In the table that follows, each of 12 crystals that contain arsenic is listed with its formation energy, transverse speed of sound and maximum zone-centre phonon frequency without LO shift, as calculated in UPET with PET-MAD-S 1.6.

```
crystal                formation energy (eV/atom)  transverse speed of sound (km/s)  max. phonon at Γ, no LO shift (cm⁻¹)
Zr2Hf2AsC3 (R-3m)                          -1.131                               3.7                                 603.8
Al3In2As3P2 (R3m)                          -0.516                               2.9                                 435.0
Al4SbAs2P (P3m1)                           -0.505                               3.2                                 428.1
In3AsPN (Imm2)                             -0.151                               2.4                                 418.2
MgSiAs2 (Pna2_1)                           -0.407                               2.9                                 400.3
TaNbAs2 (Pc)                               -0.708                               3.0                                 277.9
CuGeAsTe (R3m)                             -0.054                               2.1                                 245.1
YSc2InAs4 (I4/mmm)                         -1.194                               2.7                                 232.4
GaIn3Sb2As2 (Pmm2)                         -0.279                               2.1                                 229.5
SrZrAs2 (R-3m)                             -1.391                               3.0                                 209.3
CdPbAs2 (P-4m2)                            -0.055                               1.7                                 197.7
InIrAs (half-Heusler)                      -0.141                               1.2                                 164.8
```

Broadly speaking, the crystals with a higher formation energy are those with a lower transverse speed of sound, though the link is a tendency rather than a rule. A case that runs against it is Al4SbAs2P, whose formation energy of -0.505 eV/atom exceeds the -1.194 eV/atom of YSc2InAs4, while its transverse speed of sound of 3.2 km/s is higher than the value for YSc2InAs4, 2.7 km/s. The transverse speed of sound is highest for Zr2Hf2AsC3, at 3.7 km/s, and lowest for InIrAs, at 1.2 km/s.